# Crystals of space group P422: Debye temperature and formation energy

Calculation setup: PBEsol, code unnamed. The table gives Debye temperature and formation energy for 6 crystals of space group P422.

| crystal | elastic Debye temperature (K) | formation energy (eV/atom) |
|---|---|---|
| Th8Cd3Cu | 175 | -0.040 |
| Ta8BC3 | 444 | -0.287 |
| Ta8Ni3Pt | 327 | -0.302 |
| Th8CdCu3 | 187 | -0.061 |
| Ta8NiPt3 | 322 | -0.385 |
| Ta8B3C | 469 | -0.472 |

Formation energy ranges from -0.472 eV/atom for Ta8B3C to -0.040 eV/atom for Th8Cd3Cu. Sorting by formation energy roughly reverses the order by Debye temperature, with a higher formation energy usually meaning a lower Debye temperature. The tendency breaks for Ta8BC3 and Ta8NiPt3. Although the formation energy of Ta8BC3 (-0.287 eV/atom) is higher than that of Ta8NiPt3 (-0.385 eV/atom), the Debye temperature of Ta8BC3 (444 K) is higher than that of Ta8NiPt3 (322 K).